The formation energy, Young's modulus and mean nearest-neighbour distance below were calculated for 10 crystals that contain indium with PET-OMat-S+D3(BJ), using UPET 0.3.1.

| crystal | structure | formation energy (eV/atom) | Young's modulus (GPa) | mean nearest-neighbour distance (Å) |
|---|---|---|---|---|
| Ga6In6Te5SeS6 | P31m | -0.40 | 33.7 | 2.59 |
| InBiSb6Te12 | Pm | -0.16 | 40.1 | 3.02 |
| GaIn3Se2S2 | Pm | -0.55 | 40.5 | 2.51 |
| Ga3InTe4 | P3m1 | -0.29 | 41.0 | 2.63 |
| Al2In4Se3S3 | Cm | -0.59 | 41.8 | 2.55 |
| Ga2In6SbAs7 | Amm2 | -0.17 | 67.6 | 2.57 |
| Al3GaIn2P6 | Cm | -0.40 | 102.7 | 2.38 |
| Y2ScInN4 | Cmme | -1.42 | 270.4 | 2.33 |
| Sc3Ga2InN6 | C2 | -1.05 | 283.3 | 2.16 |
| YSc3InN5 | I4mm | -1.58 | 312.6 | 2.24 |

Young's modulus ranges from 33.7 GPa for Ga6In6Te5SeS6 to 312.6 GPa for YSc3InN5. As Young's modulus rises, mean nearest-neighbour distance mostly falls.

Against this tendency, the Young's modulus of Ga2In6SbAs7 exceeds that of GaIn3Se2S2 (67.6 GPa against 40.5 GPa), while its mean nearest-neighbour distance is larger: 2.57 Å against 2.51 Å. The 3 crystals that contain scandium have a mean Young's modulus of 288.8 GPa. The others average 52.5 GPa. Calculations of this kind leave open whether all these crystals can be made. Some of them exist only on paper.